### Calculated values: effective electron mass and volume per atom of crystals of space group Immm

The table below lists the effective electron mass and volume per atom of 13 crystals of space group Immm, calculated with r2SCAN in the unnamed code.

\begin{tabular}{lrr}
\hline
crystal & electron mass (mₑ) & volume per atom (Å³) \\
\hline
NaLiCu2Se2 & 0.39 & 25.735 \\
Sc2TeS2 & 0.72 & 25.178 \\
Li2PdS2 & 0.42 & 18.309 \\
Ba3SrO8 & 0.60 & 15.971 \\
SrCd2O3 & 0.23 & 14.932 \\
CaMg3C8 & 0.46 & 13.926 \\
Lu2TaN3O & 0.24 & 13.150 \\
SiSnPb2O8 & 0.15 & 11.888 \\
Sc3In2N5 & 0.34 & 11.884 \\
Mg3ZnF8 & 0.54 & 11.023 \\
Zr4HfO10 & 0.90 & 10.945 \\
Mg2VO3 & 0.39 & 9.499 \\
Mg4ZnO5 & 0.36 & 9.380 \\
\hline
\end{tabular}

Within this set, the effective electron mass does not follow the volume per atom in any recognizable way. A mean volume per atom of 10.957 Å³ is found for the 4 crystals that contain magnesium, against 16.444 Å³ for all others in the table. In terms of volume per atom, Mg3ZnF8 (11.023 Å³) and Zr4HfO10 (10.945 Å³) are almost indistinguishable. Their effective electron mass, however, is 0.54 mₑ and 0.90 mₑ respectively. Among these crystals, NaLiCu2Se2 shows the largest volume per atom (25.735 Å³), while Mg4ZnO5 shows the smallest (9.380 Å³).